For 8 crystals of space group I4/mmm that contain nitrogen, the table gives the degree of spin polarisation near the Fermi level, mean nearest-neighbour distance and net spin moment per atom as obtained from PBE calculations carried out with VASP 6.6.1. The column with the mean atomic mass is taken from the formula of each crystal rather than computed.

| crystal | degree of spin polarisation (%) | mean nearest-neighbour distance (Å) | mean atomic mass (u) | net moment per atom (μB) |
|---|---|---|---|---|
| Hf2CrN3 | 6.99 | 2.135 | 75.2 | 0.434 |
| Hf2VN3 | 24.28 | 2.164 | 75.0 | 0.235 |
| ZrHf2Cr2N5 | 21.26 | 2.094 | 62.2 | 0.539 |
| HfCr2CN2 | 63.80 | 2.052 | 53.8 | 0.885 |
| Nb4VN5 | 17.30 | 2.147 | 49.3 | 0.126 |
| Nb2CrN3 | 23.00 | 2.110 | 46.6 | 0.459 |
| Zr2CrN3 | 2.90 | 2.135 | 46.1 | 0.442 |
| Zr2VN3 | 32.91 | 2.176 | 45.9 | 0.267 |

Of the crystals listed, HfCr2CN2 has the largest net spin moment per atom, 0.885 μB, and Nb4VN5 the smallest, 0.126 μB. If the crystals are compared in pairs, the one with the larger net spin moment per atom mostly has the smaller mean nearest-neighbour distance. The trend does not hold for Zr2VN3 and Nb4VN5. With 0.267 μB, Zr2VN3 has the larger net spin moment per atom (against 0.126 μB for Nb4VN5), but its mean nearest-neighbour distance is larger: 2.176 Å against 2.147 Å. The 3 crystals that contain vanadium have a mean net spin moment per atom of 0.209 μB, compared with 0.552 μB for the rest.